Tabulated are calculated density and lattice parameter a (SevenNet-l3i5, SevenNet) for 8 crystals of space group Cmmm that contain chlorine. The mean atomic mass requires no calculation beyond the formula.

| crystal | density (g/cm³) | a (Å) | mean atomic mass (u) |
|---|---|---|---|
| Na6BrCl5 | 2.30 | 5.757 | 33 |
| Li2CoCl4 | 2.63 | 7.323 | 31 |
| CaBrCl | 2.70 | 9.110 | 52 |
| MgZnCl4 | 2.87 | 8.512 | 39 |
| CuBiCl4 | 4.15 | 8.617 | 69 |
| NbBiN2Cl2 | 5.78 | 7.292 | 67 |
| BiSbN2Cl2 | 6.10 | 7.315 | 72 |
| TaBiN2Cl2 | 7.18 | 7.229 | 81 |

Among these crystals, CaBrCl shows the largest lattice parameter a and Na6BrCl5 the smallest, with 9.110 Å and 5.757 Å. No clear trend links the density to the lattice parameter a for these crystals.